# The maximum shift of a host atom and outward shift of the neighbours of point defects in crystals that contain boron

Here we report calculated maximum shift of a host atom and outward shift of the neighbours for 14 point defects in crystals that contain boron. All values come from PET-MAD-S 1.6 calculations run in UPET.

| crystal | crystal structure | defect | max. shift of a host atom (Å) | mean outward shift of neighbours (Å) |
|---|---|---|---|---|
| GaBSb2 | P3m1 | B vacancy (site 1 of 2), cell of 31 atoms | 1.57 | -0.252 |
| CaZrPt6B | P4mm | B vacancy, cell of 35 atoms | 0.55 | -0.126 |
| OsB2 | Pmmn | B vacancy, cell of 23 atoms | 0.08 | -0.064 |
| NaPt3B | P6/mmm | B vacancy, cell of 29 atoms | 0.13 | -0.049 |
| Ga3BSbP3 | P3m1 | P-on-Ga antisite (site 2 of 3), cell of 32 atoms | 0.08 | -0.043 |
| ThB6 | Pm-3m | B vacancy, cell of 27 atoms | 0.25 | -0.039 |
| MoB | Cmcm | Mo vacancy, cell of 27 atoms | 0.05 | -0.028 |
| YRu3B2 | P6/mmm | Y vacancy, cell of 35 atoms | 0.42 | -0.028 |
| LaCo2B2 | I4/mmm | La vacancy, cell of 24 atoms | 0.20 | -0.022 |
| HfB2 | P6/mmm | Hf vacancy, +1.6% biaxial strain in the (0001) plane, cell of 23 atoms | 0.02 | -0.022 |
| ZrB2 | P6/mmm | Zr vacancy, cell of 23 atoms | 0.02 | -0.017 |
| ThTiB4 | Cmmm | Th vacancy, cell of 23 atoms | 0.08 | -0.015 |
| LiGeB4 | Pmmm | B vacancy (site 2 of 2), cell of 23 atoms | 0.23 | 0.191 |
| LaRh3B2 | P6/mmm | La-on-Rh antisite, cell of 36 atoms | 0.84 | 0.309 |

In this table, the outward shift of the neighbours shows no clear dependence on the maximum shift of a host atom.